We calculated the surface energy and work function of 12 films with (001) faces with r2SCAN, running GPAW, and the values are set out in the table below.

```
crystal        crystal structure    film  surface energy (J/m²)  work function (eV)
WMo2Si6(001)                C222   6.6 Å                  2.079                 4.2
PtRuSiGe(001)               P2_1  14.8 Å                  1.622                 4.4
Co2SiGe(001)                P2_1  13.5 Å                  2.003                 4.6
HfTa2C3(001)              I4/mmm   6.7 Å                  1.756                 3.5
YSb(001)               rock salt  15.3 Å                  0.600                 4.1
Ti4VN5(001)                 Immm  14.8 Å                  2.937                 3.0
LaC2(001)                 I4/mmm  16.3 Å                  0.909                 3.9
CoSi(001)                  P2_13   6.6 Å                  2.071                 4.5
PdF2(001)                 rutile   8.7 Å                  0.619                 5.4
Cd3Se2S(001)                Immm   5.9 Å                  0.677                 5.1
Pt2Mo(001)                  Immm   4.1 Å                  2.576                 5.7
NiSi(001)                   Pnma   8.3 Å                  2.068                 4.5
```

Of all the crystals listed, Pt2Mo(001) had the largest work function and Ti4VN5(001) the smallest. No clear relation between the work function and the surface energy appeared in this table.